Comparing density of states near the Fermi level, formation energy, density and volume per atom across crystals of space group Cm

The table lists the density of states near the Fermi level, formation energy, density and volume per atom of 10 crystals of space group Cm. We calculate all values with r2SCAN in VASP 6.6.1.

| crystal | DOS within 0.2 eV of the Fermi level (states/eV per atom) | formation energy (eV/atom) | density (g/cm³) | volume per atom (Å³) |
|---|---|---|---|---|
| Hf2Ti2CN3 | 0.349 | -1.7812 | 9.764 | 10.8 |
| Ta5WN3 | 0.424 | -0.8766 | 15.863 | 13.2 |
| TaWSi3Ge | 0.221 | -0.2476 | 10.061 | 14.4 |
| Ni3AgSn2Sb | 0.430 | -0.0685 | 8.833 | 17.3 |
| WMoSb2P2 | 0.188 | -0.0663 | 8.890 | 18.2 |
| Ge5Sn3 | 0.112 | 0.1171 | 5.450 | 27.4 |
| Si3Sn6Pb | 0.018 | 0.1387 | 5.442 | 30.6 |
| VSb3N5 | 0.234 | 0.2161 | 5.744 | 15.6 |
| SnGeSiC | 0.261 | 0.4158 | 5.249 | 18.3 |
| W2GeSn3 | 0.213 | 0.4171 | 11.950 | 18.4 |

- The highest density of states near the Fermi level we find is that of Ni3AgSn2Sb, 0.430 states/eV per atom, and the lowest density of states near the Fermi level is that of Si3Sn6Pb, 0.018 states/eV per atom.
- Crystals with a larger volume per atom tend to have a lower density of states near the Fermi level.
- Compared with Hf2Ti2CN3, Ni3AgSn2Sb goes against the trend. It has a larger volume per atom, 17.3 Å³ instead of 10.8 Å³, and still its density of states near the Fermi level of 0.430 states/eV per atom is higher than the 0.349 states/eV per atom of Hf2Ti2CN3.